What follows is a table of 15 crystals that contain oxygen. The shear modulus and mean nearest-neighbour distance in it were calculated at the PBE level with the unnamed plane-wave code.

```
crystal            structure  shear modulus (GPa)  mean nearest-neighbour distance (Å)
HfW3O8                  C2/m               118.63                               1.9982
NaLaZrTiO6              P2/m                94.35                               2.1074
Ca2ZrTiO6             P4/mmm                91.36                               2.1398
PbZrO3      cubic perovskite                77.54                               2.2666
BaHfSO2               P4/mmm                70.29                               2.3852
In2MoO6             P4_2/mnm                66.53                               1.9840
BeAl2O4               P2_1/m                65.75                               1.7168
LaHf2CuO6             P4/mmm                53.81                               2.2096
LaGaIn2O6                 R3                51.96                               2.0932
Hf2TiSnO8                 P2                46.48                               2.0186
HfCd2O4                 Pbam                42.49                               2.1466
Zr2N2O                I4/mmm                38.98                               2.0481
SnCO4                   P2_1                35.49                               1.5944
TiSnPb2O6               P4mm                34.75                               2.0614
LaZnSbO               P4/nmm                21.05                               2.5792
```

If you compare the shear modulus column with the mean nearest-neighbour distance column, there is no clear pattern between them in this set. If you sort by mean nearest-neighbour distance, LaZnSbO comes out on top with 2.5792 Å and SnCO4 at the bottom with 1.5944 Å.